### Crystals of space group P3m1: lattice parameter a and band gap

The following table collects calculated lattice parameter a and band gap for 7 crystals of space group P3m1. We obtain them with revPBE in Quantum ESPRESSO 7.5. The calculations do not produce the mean atomic mass. It follows from the formula.

| crystal | a (Å) | band gap (eV) | mean atomic mass (u) |
|---|---|---|---|
| Al2GaN3 | 3.1594 | 2.80 | 28 |
| B3SbAsP | 3.4702 | 0.56 | 43 |
| In3SbAsP | 4.4569 | 0.00 | 95 |
| Mg2SeS | 4.1839 | 2.82 | 40 |
| Al3SbAsP | 4.1301 | 0.58 | 51 |
| Ga3SbAsP | 4.1484 | 0.00 | 73 |
| YAl2N3 | 3.3105 | 2.14 | 31 |

When we move to crystals whose lattice parameter a is larger, the mean atomic mass mostly becomes higher too. The tendency does not hold for Mg2SeS and Al3SbAsP. Although Mg2SeS has a larger lattice parameter a (4.1839 Å against 4.1301 Å), its mean atomic mass is lower than that of Al3SbAsP (40 u against 51 u).